Calculated values of net spin moment per atom, density and volume per atom for crystals of two elements

The table lists the net spin moment per atom, density and volume per atom of 11 crystals of two elements, calculated with vdW-DF-cx in SIESTA.

| crystal | net moment per atom (μB) | density (g/cm³) | volume per atom (Å³) |
|---|---|---|---|
| NiI2 (CdI2 type) | 0.639 | 6.0 | 28.751 |
| CoI2 (CdI2 type) | 0.361 | 6.4 | 26.841 |
| MnCl2 (C2/m) | 0.000 | 3.2 | 21.459 |
| CoCl2 (R-3m) | 1.000 | 3.6 | 19.797 |
| HfV (CsCl type) | 1.018 | 10.8 | 17.602 |
| MnAu2 (I4/mmm) | 1.339 | 15.4 | 16.152 |
| In2Co3 (P-3m1) | 0.688 | 8.7 | 15.499 |
| FeRh (CsCl type) | 2.104 | 10.0 | 13.216 |
| Fe3Pt (Cu3Au type) | 2.025 | 12.1 | 12.440 |
| Co2Rh (CdI2 type) | 1.259 | 10.3 | 11.840 |
| MnCo (CsCl type) | 1.991 | 8.4 | 11.234 |

Of the crystals in the table, FeRh had the largest net spin moment per atom (2.104 μB) and MnCl2 the smallest net spin moment per atom (0.000 μB). The volume per atom tended to be smaller where the net spin moment per atom was larger, with some exceptions.

For NiI2 and MnCl2, the relation was reversed: NiI2 had the larger net spin moment per atom (0.639 μB, compared with 0.000 μB), yet its volume per atom (28.751 Å³) was larger than that of MnCl2 (21.459 Å³). A further exception was found for HfV and In2Co3. Although the net spin moment per atom of HfV was larger (1.018 μB vs. 0.688 μB), its volume per atom of 17.602 Å³ was larger than the 15.499 Å³ of In2Co3.